Here are formation energy and lattice parameter a for 15 crystals of space group P-6m2 that contain selenium. None of these are measured. They were calculated with r2SCAN+rVV10 in VASP 6.6.1.

\begin{tabular}{lrr}
\hline
crystal & formation energy (eV/atom) & a (Å) \\
\hline
HgPbSe2 & -0.18 & 4.2949 \\
CdPbSe2 & -0.39 & 4.2936 \\
HgSnSe2 & -0.11 & 4.2332 \\
CdSnSe2 & -0.32 & 4.2108 \\
ZnSnTeSe & -0.22 & 4.1959 \\
MgSnSe2 & -0.69 & 4.1696 \\
ZnPbSe2 & -0.48 & 4.0262 \\
ZnSnSe2 & -0.44 & 3.9720 \\
Mo2Te2SeS & -0.54 & 3.3840 \\
TaWSe4 & -0.75 & 3.3784 \\
NbWMo2Se8 & -0.76 & 3.3466 \\
NbW2MoSe8 & -0.73 & 3.3452 \\
TaWSe2S2 & -0.94 & 3.3133 \\
ReSeS & -0.26 & 3.3067 \\
WMoSe2S2 & -0.82 & 3.2359 \\
\hline
\end{tabular}

Lattice parameter a and formation energy tend to go together. Where the lattice parameter a is larger, the formation energy is usually higher too. MgSnSe2 and ReSeS are one exception. The lattice parameter a of MgSnSe2 is larger (4.1696 Å against 3.3067 Å). But its formation energy is lower (-0.69 eV/atom against -0.26 eV/atom). Going down a group gives this series: ZnSnSe2 3.9720 Å, CdSnSe2 4.2108 Å, HgSnSe2 4.2332 Å. Each step increases the lattice parameter a. HgPbSe2 has the largest lattice parameter a, at 4.2949 Å. WMoSe2S2 has the smallest, at 3.2359 Å. Group the crystals. 5 of them contain tungsten, with a mean lattice parameter a of 3.3239 Å. The others give a mean of 4.0087 Å. These calculations do not show whether all of these crystals can be made. Some exist only on paper.